Calculated effective electron mass, minimum direct gap and volume per atom of crystals of three elements

The following table gives calculated values for the effective electron mass, minimum direct gap and volume per atom of 8 crystals of three elements. The calculations were carried out in SIESTA 5.4.2 with WC.

```
crystal           electron mass (mₑ)  minimum direct gap (eV)  volume per atom (Å³)
ZnSiN2 (Pna2_1)                0.329                     3.81                  10.3
Na6S5O (P3)                    0.391                     1.11                  21.7
Li2HCl (R-3m)                  0.465                     3.95                  13.0
Zr3HfO8 (C222)                 0.599                     3.90                  14.2
ZrCdN2 (R-3m)                  0.799                     2.25                  12.8
NaCoO2 (R-3m)                  1.086                     0.84                   9.4
KSbF6 (P4_2/mcm)               1.143                     4.45                  17.6
NaCu3O2 (R-3m)                 2.383                     1.20                  14.2
```

Among these crystals, the effective electron mass is largest for NaCu3O2 and smallest for ZnSiN2, with values of 2.383 mₑ and 0.329 mₑ respectively. For the crystals listed, volume per atom and effective electron mass appear to be unrelated. Of the crystals in the table, 3 contain sodium. Their mean effective electron mass is 1.287 mₑ, whereas the remaining crystals have a mean of 0.667 mₑ.